### Point defects in crystals that contain indium: calculated defect formation energy and maximum shift of a host atom

The defect formation energy and maximum shift of a host atom of 11 point defects in crystals that contain indium were obtained from PET-OMat-S calculations performed with UPET 0.3.1 and are collected in the table.

| crystal | crystal structure | defect | defect formation energy (eV) | max. shift of a host atom (Å) |
|---|---|---|---|---|
| GaIn2N3 | P3m1 | N vacancy (site 3 of 6), cell of 35 atoms | 1.892 | 0.303 |
| MnInNi2 | Heusler | Ni vacancy, cell of 31 atoms | 0.541 | 0.140 |
| Sc4InN5 | R-3m | N interstitial, cell of 31 atoms | 3.199 | 0.599 |
| AlGaIn2N4 | P3m1 | In-on-Ga antisite (site 2 of 2), cell of 48 atoms | 0.921 | 0.165 |
| Al4InCuS8 | R3m | Cu-on-S antisite (next to 2 Al, 1 Cu and 1 In), cell of 28 atoms | 2.786 | 1.070 |
| AlGa3InSb5 | R3m | Sb vacancy (next to 4 Ga), cell of 29 atoms | 2.412 | 1.003 |
| InGaZnO4 | R3m | In-on-Ga antisite, cell of 28 atoms | 1.215 | 0.154 |
| InN | rock salt | In-on-N antisite, cell of 32 atoms | 6.224 | 0.231 |
| In3SbP2 | P3m1 | In vacancy (next to 3 P and 1 Sb), +2% biaxial strain in the (0001) plane, cell of 23 atoms | 1.844 | 2.475 |
| GaIn3P4 | R3m | In-on-P antisite (site 2 of 4), cell of 32 atoms | 2.072 | 0.209 |
| Hf3InN4 | Pm-3m | N vacancy (next to 6 Hf), cell of 31 atoms | 3.687 | 0.025 |

The highest defect formation energy in the table is found for the In-on-N antisite in InN (6.224 eV), and the lowest for the Ni vacancy in MnInNi2 (0.541 eV). Within this table, the maximum shift of a host atom shows no recognisable trend with the defect formation energy. When the crystals are divided according to whether they contain nitrogen, mean defect formation energies of 3.185 eV (for the 5 that do) and 1.812 eV (for the others) are found. All defects are neutral. Their energies are given for atoms exchanged with the pure elements.